# Table of work function, surface energy and mean nearest-neighbour distance for films that contain indium

The table lists 10 films that contain indium with their work function, surface energy and mean nearest-neighbour distance. We calculate all values with LDA in VASP 6.6.1.

| crystal | crystal structure | film | work function (eV) | surface energy (J/m²) | mean nearest-neighbour distance (Å) |
|---|---|---|---|---|---|
| InAlN2(11-20) | R-3m | 4.6 Å | 4.776 | 2.4 | 2.06 |
| InNi(10-10) | P6/mmm | 14.8 Å | 4.653 | 1.7 | 2.53 |
| InPt2As(100) | Pmn2_1 | 3.7 Å | 4.598 | 1.0 | 2.50 |
| Sc2InN3(100) | C2/m | 4.7 Å | 4.567 | 2.6 | 2.17 |
| MgAl2InSi2(100) | Pmn2_1 | 4.0 Å | 4.567 | 0.9 | 2.52 |
| InIrBi(110) | half-Heusler | 4.6 Å | 4.562 | 0.9 | 2.65 |
| InAg2(11-20) | R3m | 6.1 Å | 4.402 | 0.9 | 2.73 |
| Al5In2(100) | C2/m | 8.9 Å | 4.286 | 0.9 | 2.81 |
| LuIn3(111) | Cu3Au type | 5.2 Å | 3.892 | 1.0 | 2.98 |
| Li5InTl(11-20) | R3m | 9.1 Å | 3.702 | 0.7 | 2.70 |

The work function and the mean nearest-neighbour distance tend to move in opposite directions. A larger work function usually goes with a smaller mean nearest-neighbour distance. Sc2InN3(100) has a work function of 4.567 eV and a mean nearest-neighbour distance of 2.17 Å. InNi(10-10) has a larger work function, 4.653 eV. Its mean nearest-neighbour distance, 2.53 Å, is nonetheless larger. This pair goes against the trend. Sc2InN3(100) and InIrBi(110) have nearly the same work function, 4.567 eV and 4.562 eV. Their mean nearest-neighbour distance differs clearly: 2.17 Å against 2.65 Å. The work function ranges from 3.702 eV for Li5InTl(11-20) to 4.776 eV for InAlN2(11-20).